# Crystals that contain vanadium: net spin moments per atom

For 8 crystals that contain vanadium, net spin moments per atom were computed with SIESTA at the RPBE level and are collected below. The structures used here come from relaxations with PBE. No calculation enters the mean atomic mass, which is fixed by the formula. As with any such calculation, the results leave open whether all of these crystals can be made. Several exist only on paper.

```
crystal          net moment per atom (μB)  mean atomic mass (u)
V3O2F4 (Pmn2_1)                      0.78                    29
TiV2WO8 (Pm)                         0.27                    38
HfNbV2O8 (C2/m)                      0.25                    42
Nb3V2N5 (C2/m)                       0.21                    45
VCo3N (Pm-3m)                        0.97                    48
HfTiVN3 (Imm2)                       0.22                    53
HfTiVN3 (C2/c)                       0.19                    53
HfTiVN3 (C2/m)                       0.18                    53
```

The data show a tendency for net spin moment per atom to be smaller where mean atomic mass is higher. An exception is VCo3N, whose mean atomic mass of 48 u exceeds that of TiV2WO8 (38 u), yet whose net spin moment per atom (0.97 μB) is larger than that of TiV2WO8 (0.27 μB). We find the smallest net spin moment per atom for HfTiVN3 (C2/m), 0.18 μB, and the largest for VCo3N, 0.97 μB. The 4 crystals that contain hafnium have a mean net spin moment per atom of 0.21 μB, the others 0.56 μB.